# Zirconium-doped crystals: distance to the site's neighbours, substitution energy and change in volume per atom

This table lists distance to the site's neighbours, substitution energy and change in volume per atom for 9 zirconium-doped crystals. All values were calculated with PET-MAD-S 1.6 in UPET 0.3.1.

| crystal | crystal structure | defect | mean distance to neighbours (Å) | substitution energy (eV) | change in volume (%) |
|---|---|---|---|---|---|
| LaYCu2Sb4 | P4mm | Zr-doped, cell of 32 atoms | 3.2374 | 1.842 | -2.590 |
| La2Zn17 | R-3m | Zr-doped, cell of 38 atoms | 3.2289 | 1.165 | -2.666 |
| YIr2Si2 | P4/nmm | Zr-doped, cell of 30 atoms | 3.1365 | 0.751 | -0.925 |
| YIr2 | cubic Laves | Zr-doped, cell of 24 atoms | 3.1208 | 0.455 | -0.686 |
| Hf4Co7Ge6 | Im-3m | Zr-doped, cell of 34 atoms | 2.7859 | -0.131 | 0.223 |
| LaZnSbS | P4/nmm | Zr-doped, cell of 32 atoms | 2.4830 | 2.130 | -1.489 |
| TaC | rock salt | Zr-doped, cell of 54 atoms | 2.2873 | -0.738 | 0.613 |
| HfTiC2 | R-3m | Zr-doped, cell of 28 atoms | 2.2870 | 0.221 | 1.982 |
| TiO2 | P2_1/c | Zr-doped, cell of 24 atoms | 2.1251 | -1.072 | 3.390 |

The distance to the site's neighbours ranges from 2.1251 Å for Zr-doped TiO2 to 3.2374 Å for Zr-doped LaYCu2Sb4. A larger change in volume per atom tends to go with a smaller distance to the site's neighbours. Zr-doped YIr2 and Zr-doped LaZnSbS run against this tendency. The change in volume per atom of Zr-doped YIr2 is larger, at -0.686 % against -1.489 %. Yet its distance to the site's neighbours is larger, at 3.1208 Å against 2.4830 Å. The mean distance to the site's neighbours is 3.1649 Å for the 3 crystals that contain yttrium. For the remaining crystals it is 2.5329 Å.

Defect energies use the pure elements as the reference for exchanged atoms. Every defect is neutral.